# Maximum atomic spin moment and band gap for a set of crystals that contain sulfur

Below are the maximum atomic spin moment and band gap of 16 crystals that contain sulfur. The values come from HSE06 calculations done in the unnamed plane-wave code, not from measurement. The crystal structures were relaxed beforehand with PBE, a different method from the one used for these values. The mean atomic mass is listed for reference and follows from the formula, not from any calculation.

| crystal | mean atomic mass (u) | max. spin moment of an atom (μB) | band gap (eV) |
|---|---|---|---|
| CoSO4 (Cmcm) | 25.83 | 2.6 | 4.73 |
| CuSO4 (F-43m) | 26.60 | 0.7 | 0.00 |
| VMnB2S6 (R-3) | 31.99 | 4.3 | 0.00 |
| KCrP2S7 (C2) | 34.31 | 2.8 | 2.94 |
| Na3LiFe4S8 (P1) | 34.74 | 3.7 | 2.52 |
| MgMnS2 (P-4m2) | 35.84 | 4.2 | 3.97 |
| ZnCrAlS4 (Imma) | 38.94 | 2.8 | 2.26 |
| CrCuS2 (P-3m1) | 44.92 | 2.9 | 1.20 |
| MnZnS2 (Cm) | 46.11 | 4.2 | 3.01 |
| HfTi2VS8 (Pmmm) | 48.47 | 1.4 | 0.00 |
| VSnS4 (Imma) | 49.65 | 1.1 | 0.00 |
| NaNdS2 (R-3m) | 57.84 | 3.0 | 3.16 |
| FeBiSO2 (P4mm) | 65.78 | 3.9 | 2.69 |
| ReSnS4 (Imma) | 72.19 | 0.7 | 0.00 |
| KGdIr2S6 (P4/mmm) | 77.31 | 7.0 | 0.00 |
| NdS (rock salt) | 88.15 | 3.1 | 0.00 |

If we take only the 3 crystals that contain manganese, the mean maximum atomic spin moment is 4.2 μB, compared with 2.7 μB for the remaining ones. No clear tendency links the band gap to the maximum atomic spin moment in this table.